Calculated minimum direct gap and electron affinity for single layers

Below are minimum direct gap and electron affinity of 9 single layers. They come from r2SCAN calculations run in the unnamed plane-wave code. Before these calculations, the structures had been relaxed with r2SCAN+D3(BJ).

| crystal | minimum direct gap (eV) | electron affinity (eV) |
|---|---|---|
| HfTiSe4 | 0.2 | 5.4 |
| ZrHfTeS3 | 0.3 | 5.1 |
| Nb2Sn3S10 | 0.4 | 5.7 |
| Sn3TeSe8 | 1.2 | 5.2 |
| ZrHf2Te2S4 | 1.4 | 5.0 |
| Zr3Hf2S10 | 1.6 | 5.2 |
| ScSiSe3 | 1.7 | 4.9 |
| WS2 | 2.0 | 4.0 |
| InTe | 2.0 | 3.7 |

Nb2Sn3S10 has the largest electron affinity in the table, at 5.7 eV. InTe has the smallest, at 3.7 eV. On the whole, the electron affinity drops as the minimum direct gap rises. Sn3TeSe8 and ZrHfTeS3 go against the tendency. The minimum direct gap is larger for Sn3TeSe8, at 1.2 eV against 0.3 eV. Its electron affinity is still larger, at 5.2 eV against 5.1 eV.